Data set: density, volume per atom and formation energy of crystals that contain ruthenium

We calculate the density, volume per atom and formation energy of 10 crystals that contain ruthenium with PET-OMat-S, running UPET, and collect the results in this table. The mean atomic mass column needs only the formula of each crystal, not a calculation.

```
crystal      structure  density (g/cm³)  volume per atom (Å³)  formation energy (eV/atom)  mean atomic mass (u)
Hf3Ru3BiAs2         P3             12.4                 17.76                      -0.481                   133
ScRuGe           P-62m              7.4                 16.39                      -0.758                    73
Pd2PtRuSi8        Pmm2              6.4                 15.90                      -0.317                    61
TiNbRu2        Heusler              9.3                 15.38                      -0.447                    86
Pd3Pt2RuSi3         Pm             11.3                 14.63                      -0.587                    99
Ru3Mo2            R-3m             11.3                 14.60                       0.130                    99
RuSi         rock salt              7.3                 14.60                       0.036                    65
CdNi2Ru        Heusler              9.9                 13.85                       0.311                    83
NiRu              Pmm2             10.7                 12.35                       0.101                    80
Co2Ru            P-3m1             10.0                 12.09                       0.173                    73
```

A larger volume per atom generally goes with a lower formation energy in this table. Pd2PtRuSi8 breaks the pattern relative to Pd3Pt2RuSi3. Its volume per atom is larger (15.90 Å³ against 14.63 Å³), while its formation energy is higher (-0.317 eV/atom against -0.587 eV/atom). Hf3Ru3BiAs2 has the largest volume per atom in the table, at 17.76 Å³, and Co2Ru has the smallest, at 12.09 Å³.

Calculations of this kind cannot tell whether every crystal here can be made. Some of them exist only on paper.